**Maximum atomic spin moment and density of states near the Fermi level in films that contain iron**

Calculations with PBEsol in GPAW provide the maximum atomic spin moment and density of states near the Fermi level of the 8 films that contain iron compiled below. The crystal structures had been relaxed beforehand with PBE.

```json
[
  {"crystal": "MnFe2Co(110)", "crystal structure": "P4mm", "film": "4.0 Å", "max. spin moment of an atom (μB)": 3.657, "DOS within 0.2 eV of the Fermi level (states/eV per atom)": 1.08},
  {"crystal": "FeAu4(311)", "crystal structure": "–", "film": "12 Å, Fe at the surface", "max. spin moment of an atom (μB)": 3.079, "DOS within 0.2 eV of the Fermi level (states/eV per atom)": 0.81},
  {"crystal": "FePt(10-10)", "crystal structure": "R-3m", "film": "4.7 Å", "max. spin moment of an atom (μB)": 2.966, "DOS within 0.2 eV of the Fermi level (states/eV per atom)": 0.94},
  {"crystal": "Fe3Co2Pt(100)", "crystal structure": "P2/m", "film": "6.3 Å", "max. spin moment of an atom (μB)": 2.893, "DOS within 0.2 eV of the Fermi level (states/eV per atom)": 0.71},
  {"crystal": "FeCo(110)", "crystal structure": "CsCl type", "film": "10.0 Å", "max. spin moment of an atom (μB)": 2.797, "DOS within 0.2 eV of the Fermi level (states/eV per atom)": 0.76},
  {"crystal": "Ti2FeS4(001)", "crystal structure": "C2/m", "film": "5.3 Å", "max. spin moment of an atom (μB)": 2.741, "DOS within 0.2 eV of the Fermi level (states/eV per atom)": 0.92},
  {"crystal": "Fe3Co(010)", "crystal structure": "Cmmm", "film": "8.1 Å", "max. spin moment of an atom (μB)": 2.671, "DOS within 0.2 eV of the Fermi level (states/eV per atom)": 0.92},
  {"crystal": "FeB(010)", "crystal structure": "Pnma", "film": "7.4 Å", "max. spin moment of an atom (μB)": 1.640, "DOS within 0.2 eV of the Fermi level (states/eV per atom)": 0.91}
]
```

With 1.08 states/eV per atom, MnFe2Co(110) shows the highest density of states near the Fermi level of the crystals listed, whereas Fe3Co2Pt(100) shows the lowest density of states near the Fermi level, 0.71 states/eV per atom. Within the present data, the density of states near the Fermi level gives no clear indication of the maximum atomic spin moment. Ti2FeS4(001) (0.92 states/eV per atom) and FeB(010) (0.91 states/eV per atom) are nearly matched in density of states near the Fermi level. Their maximum atomic spin moment, by contrast, is 2.741 μB and 1.640 μB, respectively.